# Table of calculated ionisation energy, electron affinity and mean nearest-neighbour distance for films with (110) faces

We calculated the ionisation energy, electron affinity and mean nearest-neighbour distance of 12 films with (110) faces using PBEsol as implemented in Quantum ESPRESSO 7.5, and the results are collected in the following table.

| crystal | crystal structure | film | ionisation energy (eV) | electron affinity (eV) | mean nearest-neighbour distance (Å) |
|---|---|---|---|---|---|
| BaS(110) | rock salt | 20.2 Å | 3.862 | 2.27 | 3.0964 |
| Sc4GaN5(110) | C2/m | 5.9 Å | 3.497 | 2.41 | 1.9946 |
| ZnCdTe2(110) | I-42d | 4.5 Å | 5.395 | 3.25 | 2.6155 |
| MgS(110) | rock salt | 9.2 Å | 4.958 | 3.53 | 2.5088 |
| Sc2In3N5(110) | – | 8 Å, Sc at the surface | 3.652 | 3.60 | 2.1844 |
| ScInN2(110) | P4/mmm | 11.4 Å | 3.852 | 3.79 | 2.2274 |
| SiGeO4(110) | C222_1 | 14.9 Å | 8.293 | 4.09 | 1.6459 |
| HgTe(110) | zinc blende | 9.2 Å | 4.863 | 4.28 | 2.7611 |
| CdSe(110) | zinc blende | 17.2 Å | 5.660 | 4.71 | 2.6072 |
| Ga5B2N7(110) | – | 11 Å, B at the surface | 6.255 | 4.94 | 1.7705 |
| MgV2O6(110) | C2/m | 9.8 Å | 7.431 | 4.97 | 1.7196 |
| TaCrO4(110) | I4_1md | 9.3 Å | 5.981 | 5.23 | 1.9001 |

Across the table, the electron affinity generally follows the ionisation energy: where the ionisation energy is higher, the electron affinity is usually larger too. This trend does not hold for every pair, however. Of ZnCdTe2(110) and ScInN2(110), ZnCdTe2(110) has the higher ionisation energy (5.395 eV against 3.852 eV), yet its electron affinity (3.25 eV) is smaller than that of ScInN2(110) (3.79 eV). The highest ionisation energy in the table is found for SiGeO4(110), at 8.293 eV, and the lowest for Sc4GaN5(110), at 3.497 eV. BaS(110) and ScInN2(110) are almost equal in ionisation energy, at 3.862 eV and 3.852 eV, but their electron affinities of 2.27 eV and 3.79 eV are clearly distinct. A mean ionisation energy of 7.235 eV is found for the 3 crystals that contain oxygen, against 4.666 eV for the remaining crystals.